Each row is one of 12 crystals of the Cu3Au type, with its calculated lattice parameter a, Poisson's ratio and maximum zone-centre phonon frequency without LO shift. The method was PET-MAD-S 1.6, and the program was UPET.

```
crystal   a (Å)  Poisson's ratio  max. phonon at Γ, no LO shift (cm⁻¹)
TaIr3    3.9034           0.1952                                 169.3
TiAl3    3.9588           0.2182                                 363.3
BaIn3    4.9917           0.2432                                 117.0
Al3Rh    3.8272           0.2928                                 392.1
NaIn3    4.6487           0.3050                                 184.9
LaSn3    4.7723           0.3118                                 127.2
Ti3Sn    4.1582           0.3291                                 253.9
NaCd3    4.4960           0.3359                                 185.1
TaRu3    3.8774           0.3471                                 214.8
ThSn3    4.7084           0.3757                                 137.3
AuSn3    4.5739           0.4203                                 115.6
AgSn3    4.6052           0.4263                                 101.7
```

At the top for maximum zone-centre phonon frequency without LO shift stands Al3Rh, with 392.1 cm⁻¹. At the bottom stands AgSn3, with 101.7 cm⁻¹. Where the lattice parameter a is larger, the maximum zone-centre phonon frequency without LO shift is mostly lower. Compare LaSn3 with AgSn3. The lattice parameter a is 4.7723 Å for LaSn3 and 4.6052 Å for AgSn3. The maximum zone-centre phonon frequency without LO shift is 127.2 cm⁻¹ and 101.7 cm⁻¹. So LaSn3 has the larger lattice parameter a and yet the higher maximum zone-centre phonon frequency without LO shift. Averaged over the 5 crystals that contain tin, the maximum zone-centre phonon frequency without LO shift is 147.1 cm⁻¹. Over all other crystals it is 232.4 cm⁻¹.